## Density of states near the Fermi level and work function of films that contain titanium

This report covers 12 films that contain titanium. Their density of states near the Fermi level and work function were obtained from optB88-vdW calculations carried out with CP2K 2026.2. We did not relax the structures with the same method. They had been relaxed with r2SCAN before these calculations.

| crystal | crystal structure | film | DOS within 0.2 eV of the Fermi level (states/eV per atom) | work function (eV) |
|---|---|---|---|---|
| TiPt3(111) | Cu3Au type | 9.0 Å | 0.52 | 5.463 |
| TiSi2(110) | Fddd | 6.2 Å | 0.48 | 5.076 |
| TiTa2Si2(100) | P4/mbm | 6.6 Å | 1.08 | 4.498 |
| TiPdGe(10-10) | P-62m | 13.2 Å | 0.54 | 4.448 |
| Hf3Ti2C5(010) | Immm | 9.0 Å | 0.17 | 4.395 |
| TiTaCN(11-20) | R3m | 4.6 Å | 0.51 | 4.160 |
| TiNbC2(110) | P4/mmm | 6.6 Å | 0.25 | 4.043 |
| TiMoN(110) | I4_1md | 5.9 Å | 0.99 | 3.763 |
| Ti3MoN2(010) | Imm2 | 8.3 Å | 0.89 | 3.659 |
| ZrTiN2(010) | C2/m | 4.7 Å | 0.61 | 3.458 |
| TiNbN2(001) | I4_1/amd | 10.7 Å | 0.46 | 3.433 |
| ZrHfTiN3(11-20) | P3m1 | 6.3 Å | 0.51 | 3.433 |

A similar density of states near the Fermi level does not mean a similar work function. TiPt3(111) and TiTaCN(11-20) have 0.52 states/eV per atom and 0.51 states/eV per atom for the density of states near the Fermi level, but 5.463 eV and 4.160 eV for the work function. We looked for a trend between the density of states near the Fermi level and the work function here and found none worth stating. Averaged over the 6 crystals that contain nitrogen, the work function is 3.651 eV. For the remaining crystals the average is 4.654 eV.